## Results on density and band gap for crystals that contain zinc

Calculations with rev-vdW-DF2 in CP2K 2026.2 have now been completed for 12 crystals that contain zinc, and the table presents the resulting density and band gap.

```
crystal	structure	density (g/cm³)	band gap (eV)
K4ZnP2	R-3m	1.968	0.85
Mg3ZnSe4	P-43m	3.591	1.90
LiZnP	half-Heusler	3.621	1.30
ZnAl2Se4	I-4	4.254	2.11
Zn2CdS3	I-4m2	4.296	1.39
ZnSnAsP	Pmm2	4.835	0.00
LiZnSb	P4/nmm	5.037	0.00
Mg2ZnAg	Heusler	5.049	0.00
ZnCu2SnSe3S	P1	5.203	0.00
SrZn5	P6/mmm	6.131	0.00
ZnCdHg2Te4	Pmm2	6.521	0.00
Li2ZnIr	F-43m	8.432	0.00
```

Crystals with a higher density tend to have a smaller band gap, although the relation is not strict. One departure from the trend concerns ZnAl2Se4 and K4ZnP2. With a density of 4.254 g/cm³, ZnAl2Se4 lies above K4ZnP2 at 1.968 g/cm³, but its band gap, 2.11 eV, is larger than that of K4ZnP2, 0.85 eV. Averaged over the 3 crystals that contain phosphorus, the density is 3.475 g/cm³. For the remaining crystals the mean is 5.390 g/cm³. At the upper end of the range, Li2ZnIr reaches a density of 8.432 g/cm³. At the lower end stands K4ZnP2, with 1.968 g/cm³.